## Carbon-doped crystals, computed distance to the site's neighbours and substitution energy

Below are 11 carbon-doped crystals. For each, distance to the site's neighbours and substitution energy were calculated with rVV10, using the unnamed code.

```
crystal  crystal structure                     defect  mean distance to neighbours (Å)  substitution energy (eV)
SiS2             CdI2 type  C-doped, cell of 72 atoms                           1.9514                     4.107
W2N3              P6_3/mmc  C-doped, cell of 40 atoms                           2.0479                     2.126
AlB5N6                  Cm  C-doped, cell of 36 atoms                           1.4152                     3.932
BN                   P-6m2  C-doped, cell of 48 atoms                           1.5129                     4.010
AlBP2                 C2/m  C-doped, cell of 48 atoms                           1.8688                     1.979
TiPBr                 P3m1  C-doped, cell of 27 atoms                           1.9730                     2.277
ZrS2             CdI2 type  C-doped, cell of 27 atoms                           2.1916                     5.416
AlB6N7                  R3  C-doped, cell of 56 atoms                           1.4939                     4.137
Sb2AsS2               C2/m  C-doped, cell of 30 atoms                           2.1059                     3.057
AgNO2                 Imm2  C-doped, cell of 32 atoms                           1.2465                    -1.309
GeSe                  Pnma  C-doped, cell of 32 atoms                           1.9809                     3.846
```

In this table, the distance to the site's neighbours does not follow the substitution energy in any clear way.

The defects are neutral. Their energies are for atoms exchanged with the pure elements.